### Data set: density and mean nearest-neighbour distance of crystals of space group Pm that contain antimony

The data set covers 8 crystals of space group Pm that contain antimony. Their density and mean nearest-neighbour distance are computed values, from PBE calculations run in VASP. The mean atomic mass is not a calculated result. It follows directly from the chemical formula.

```
crystal       mean atomic mass (u)  density (g/cm³)  mean nearest-neighbour distance (Å)
Ge4Bi3SbTe10                128.62             6.33                                 2.87
GaIn2Sb3                    110.77             5.36                                 2.77
In8Sb3As5                   103.65             5.35                                 2.71
In8Sb3P5                     89.92             4.98                                 2.63
Al4In4SbAs7                  75.84             4.64                                 2.55
Al2GaBSb4                    77.69             4.79                                 2.50
ReMoSbS2                     93.61             8.14                                 2.44
In8Sb3N5                     84.62             5.91                                 2.30
```

Sorting the table by density shows that the mean atomic mass is mostly higher where the density is higher, though not in every case. The trend does not hold for ReMoSbS2 and GaIn2Sb3. Although ReMoSbS2 has the higher density of the two (8.14 g/cm³ versus 5.36 g/cm³), its mean atomic mass of 93.61 u is lower than that of GaIn2Sb3 (110.77 u). Although the atoms of GaIn2Sb3 are heavier than those of ReMoSbS2, each occupies more space (34.30 Å³ against 19.09 Å³), and this is why GaIn2Sb3 has the lower density. At 8.14 g/cm³, the density of ReMoSbS2 is the highest in the table, whereas that of Al4In4SbAs7, at 4.64 g/cm³, is the lowest. The series In8Sb3N5 5.91 g/cm³, In8Sb3P5 4.98 g/cm³, In8Sb3As5 5.35 g/cm³ replaces one element by the next member of its group each time, yet the density shows no steady trend. These calculations do not show whether all of these crystals can be made, and some of them exist only on paper.